## Calculated band gap and effective hole mass of crystals of space group Amm2

This table lists 10 crystals of space group Amm2 together with their band gap and effective hole mass, each computed with PBEsol as implemented in GPAW 26.7.0.

```
crystal       band gap (eV)  hole mass (mₑ)
LaNbPb2O6               2.4             0.9
SnPbSb2Cl2O4            1.6             1.0
NbPb2BiO6               1.5             0.6
MgCd3Se2S2              1.1             0.3
Al4SbAs3                0.7             0.2
MgZn2CdO4               0.7             0.5
ZrZn2Cu4GeS8            0.5             0.4
CaZnCd2O4               0.5             0.4
Ge2Pb4TeSe4S            0.5             0.2
Al4SbAsP2               0.4             0.3
```

The largest band gap in the table belongs to LaNbPb2O6 (2.4 eV), and the smallest to Al4SbAsP2 (0.4 eV). A larger band gap is, for the most part, accompanied by a larger effective hole mass.

One exception is Al4SbAs3 relative to ZrZn2Cu4GeS8. The band gap is 0.7 eV for Al4SbAs3 and 0.5 eV for ZrZn2Cu4GeS8, but the effective hole mass of Al4SbAs3, 0.2 mₑ, is smaller than the 0.4 mₑ of ZrZn2Cu4GeS8. The tendency is broken too by MgCd3Se2S2 relative to CaZnCd2O4: despite the larger band gap of MgCd3Se2S2 (1.1 eV, against 0.5 eV for CaZnCd2O4), the effective hole mass of MgCd3Se2S2 (0.3 mₑ) is smaller than that of CaZnCd2O4 (0.4 mₑ).